Crystals of space group Pm-3m and their Poisson's ratio, bulk modulus and Debye temperature

This table gives calculated Poisson's ratio, bulk modulus and Debye temperature for 8 crystals of space group Pm-3m. All values come from PET-OMat-S calculations that we run in UPET.

| crystal | Poisson's ratio | bulk modulus (GPa) | elastic Debye temperature (K) |
|---|---|---|---|
| Sn4Te3S | 0.2659 | 36.9 | 195 |
| K8SeS3 | 0.2807 | 16.5 | 213 |
| Na8SeS3 | 0.2389 | 22.5 | 301 |
| Sc3PbC | 0.1850 | 95.7 | 432 |
| Y4P3N | 0.2247 | 90.2 | 436 |
| Sc4AsP3 | 0.2432 | 92.6 | 482 |
| Li8SeS3 | 0.1890 | 38.0 | 504 |
| AlFe3C | 0.2485 | 216.5 | 675 |

At 675 K, the Debye temperature of AlFe3C is the highest Debye temperature in the table. The lowest Debye temperature belongs to Sn4Te3S, with 195 K. As a rule, the table shows a higher Debye temperature for crystals whose bulk modulus is higher. Compared with Li8SeS3, Sc3PbC goes against the trend. It has a higher bulk modulus, 95.7 GPa instead of 38.0 GPa, and still its Debye temperature of 432 K is lower than the 504 K of Li8SeS3. If we split the table, the 4 crystals that contain sulfur reach a mean Debye temperature of 303 K, and the rest reach 506 K.